# Computed density and mean nearest-neighbour distance of crystals of space group I4/mcm

For 8 crystals of space group I4/mcm, the table gives the density and mean nearest-neighbour distance. These values come from calculations with PET-MAD-S 1.6+D3(BJ), carried out in UPET. The mean atomic mass comes straight from the formula and is not an outcome of the calculations.

| crystal | mean atomic mass (u) | density (g/cm³) | mean nearest-neighbour distance (Å) |
|---|---|---|---|
| PbZrO3 | 69 | 8.2 | 2.200 |
| SrHfO3 | 63 | 7.7 | 2.176 |
| SrZrO3 | 45 | 5.5 | 2.188 |
| CsHF2 | 43 | 4.0 | 1.619 |
| MgZrO3 | 33 | 4.4 | 2.105 |
| InH4NF4 | 21 | 3.3 | 1.536 |
| GaH4NF4 | 16 | 3.1 | 1.445 |
| AlH4NF4 | 12 | 2.5 | 1.406 |

No crystal in the table exceeds PbZrO3 in mean nearest-neighbour distance, which reaches 2.200 Å there, and none falls below AlH4NF4, at 1.406 Å. The mean nearest-neighbour distance and the density tend to move together. A larger mean nearest-neighbour distance usually comes with a higher density, but not in every case. SrZrO3 does not fit this tendency: its mean nearest-neighbour distance is larger than that of SrHfO3 (2.188 Å against 2.176 Å), yet its density is lower (5.5 g/cm³ against 7.7 g/cm³). Compare PbZrO3 with SrZrO3. The mean nearest-neighbour distance is almost equal (2.200 Å against 2.188 Å), while the density is 8.2 g/cm³ for the one and 5.5 g/cm³ for the other. With one element exchanged for its heavier group partner each time, the mean nearest-neighbour distance goes up throughout: AlH4NF4 1.406 Å, GaH4NF4 1.445 Å, InH4NF4 1.536 Å.